Table of ionisation energy, electron affinity and band gap, films with (100) faces that contain nitrogen

For 13 films with (100) faces that contain nitrogen, the ionisation energy, electron affinity and band gap were calculated in GPAW with HSE06@PBE. The results are tabulated here. Structures: relaxed with r2SCAN before these calculations.

```
crystal         crystal structure    film  ionisation energy (eV)  electron affinity (eV)  band gap (eV)
Ca2ZnN2(100)               I4/mmm   3.6 Å                   2.695                     1.4            1.3
YAl2N3(100)                P2_1/m  11.1 Å                   3.567                     2.8            0.7
Sr4MgZnN4(100)               Cmmm   5.4 Å                   3.714                     2.6            1.2
InAlN2(100)                Pna2_1   8.6 Å                   6.102                     4.0            2.1
B3P2N(100)                   Imm2   9.0 Å                   6.133                     4.2            2.0
CsCSN(100)                   Pnma  12.3 Å                   6.276                     1.1            5.1
Ga5P4N(100)                  Imm2   3.7 Å                   6.364                     3.4            2.9
AlGa2N3(100)                 Imm2   7.9 Å                   6.484                     3.4            3.1
ZnSiN2(100)                Pna2_1   7.9 Å                   6.518                     3.1            3.4
GaAlN2(100)                Pca2_1  10.9 Å                   6.520                     3.1            3.4
GaB2N3(100)                  Imm2   5.4 Å                   6.728                     3.1            3.6
ZrBN2Cl(100)                I-4m2   5.9 Å                   6.827                     3.5            3.4
NaNO2(100)                   Imm2   3.5 Å                   7.064                     2.2            4.8
```

Range of the band gap: from 0.7 eV for YAl2N3(100) to 5.1 eV for CsCSN(100). A larger band gap mostly goes with a higher ionisation energy in this table. Compare CsCSN(100) and GaAlN2(100): band gap 5.1 eV against 3.4 eV, ionisation energy 6.276 eV against 6.520 eV. Despite the larger band gap, CsCSN(100) has the lower ionisation energy.